For 12 films with (11-20) faces that contain tin, the electron affinity and band gap were calculated with LDA, using SIESTA, and the results are collected in the table. The structures used here had been relaxed beforehand with a different method, PBEsol.

```
crystal            crystal structure             film  electron affinity (eV)  band gap (eV)
GeSnTeSe(11-20)                  R3m            6.3 Å                     4.3          0.435
Si3Ge2Sn(11-20)                 P3m1  8.0 Å, H-capped                     3.5          1.120
Si3Sn(11-20)                    P3m1  8.0 Å, H-capped                     3.3          1.520
Sn5Se4S(11-20)                  R-3m            8.4 Å                     4.0          0.694
GeSnSeS(11-20)                   R3m            8.0 Å                     4.1          0.774
Si2Ge3Sn(11-20)                 P3m1  4.1 Å, H-capped                     3.1          1.956
Hf2CoAuSn2(11-20)                R3m            4.4 Å                     4.0          0.168
Si3SnC4(11-20)                  P3m1            6.4 Å                     4.7          0.699
Ge3Sn(11-20)                     R3m  6.3 Å, H-capped                     3.6          1.033
GeSn(11-20)                     R-3m  6.5 Å, H-capped                     3.9          0.858
SnPbSeS(11-20)                   R3m            8.4 Å                     3.7          0.877
Si2GeSn(11-20)                  P3m1  6.1 Å, H-capped                     3.2          2.010
```

In most pairs of crystals, the one with the larger electron affinity has the smaller band gap. Compare Si3SnC4(11-20) with Hf2CoAuSn2(11-20): although Si3SnC4(11-20) has the larger electron affinity, 4.7 eV as opposed to 4.0 eV, its band gap (0.699 eV) is larger than that of Hf2CoAuSn2(11-20) (0.168 eV).

Averaged over the 5 crystals that contain silicon, the band gap is 1.461 eV, and over the remaining ones it is 0.691 eV. The largest band gap in this set belongs to Si2GeSn(11-20) (2.010 eV) and the smallest to Hf2CoAuSn2(11-20) (0.168 eV).